**Distance to the site's neighbours and change in volume per atom of point defects in crystals that contain cadmium**

This table covers 13 point defects in crystals that contain cadmium. It shows the distance to the site's neighbours and change in volume per atom of each. The values were computed with PET-MAD-S 1.6, using UPET.

| crystal | crystal structure | defect | mean distance to neighbours (Å) | change in volume (%) |
|---|---|---|---|---|
| ZrCdSb2 | P3m1 | 16.7% Cu | 2.64 | -2.22 |
| HgCdTe2 | P3m1 | Li-doped, cell of 36 atoms | 2.74 | -1.13 |
| Cd | hcp | 4.17% Al | 2.92 | -1.06 |
| CdPbF4 | R-3m | 14.3% Ga | 2.32 | -1.00 |
| ZnCd5Hg2Se8 | Cm | S-doped, cell of 32 atoms | 2.57 | -0.84 |
| CdHgTeSe | Pmm2 | 25% Sb | 2.74 | -0.36 |
| CdZnS2 | P3m1 | In-doped, cell of 32 atoms | 2.48 | 0.07 |
| Zn2CdSe3 | P6_3mc | Ga-doped, cell of 36 atoms | 2.47 | 0.34 |
| CdSnO3 | Pnma | 12.5% Bi | 2.13 | 1.31 |
| CaCd3O4 | P4/mmm | 8.33% Sb | 2.33 | 1.36 |
| Zn3CdTe2SeS | Cm | Br-doped, cell of 32 atoms | 2.83 | 2.38 |
| TiCd | P4/nmm | 12.5% Pb | 3.10 | 2.67 |
| ZnCdO2 | R-3m | 25% Cl | 2.82 | 22.36 |

The largest change in volume per atom belongs to ZnCdO2 with 25% Cl, with 22.36 %. The smallest belongs to ZrCdSb2 with 16.7% Cu, with -2.22 %. No clear link between the change in volume per atom and the distance to the site's neighbours appears in this table. Split the table by whether the crystals contain oxygen. The 3 that do have a mean change in volume per atom of 8.34 %. The rest have -0.12 %.